The table lists density and volume per atom for 9 crystals of three elements, calculated with LDA in GPAW. The mean atomic mass follows directly from the formula of each crystal and is not a result of the calculations.

```
crystal           density (g/cm³)  volume per atom (Å³)  mean atomic mass (u)
SiSn2Pb (P-4m2)               6.3                  30.9                118.18
InCuTe2 (I-42d)               6.3                  28.4                108.39
BiIO (P4/nmm)                 8.4                  23.3                117.29
CuAgSn (I4/mmm)               9.3                  17.2                 96.71
TiTaAl4 (Amm2)                6.1                  15.3                 56.12
Ti3SnC (Pm-3m)                6.3                  14.4                 54.86
ScAlIr2 (P4/mmm)             13.2                  14.4                114.09
ZnBeO2 (Pmn2_1)               5.0                   8.7                 26.60
SiGeO4 (P-42_1m)              5.4                   8.5                 27.45
```

The table shows a tendency for the mean atomic mass to be higher in crystals whose density is higher. The tendency does not hold in every case. Compare CuAgSn and SiSn2Pb: the former has the higher density (9.3 g/cm³ against 6.3 g/cm³), but its mean atomic mass is lower (96.71 u against 118.18 u). Density is mean atomic mass over volume per atom. SiSn2Pb has the heavier atoms, but they take up more room (30.9 Å³ against 17.2 Å³ for CuAgSn), so SiSn2Pb is less dense.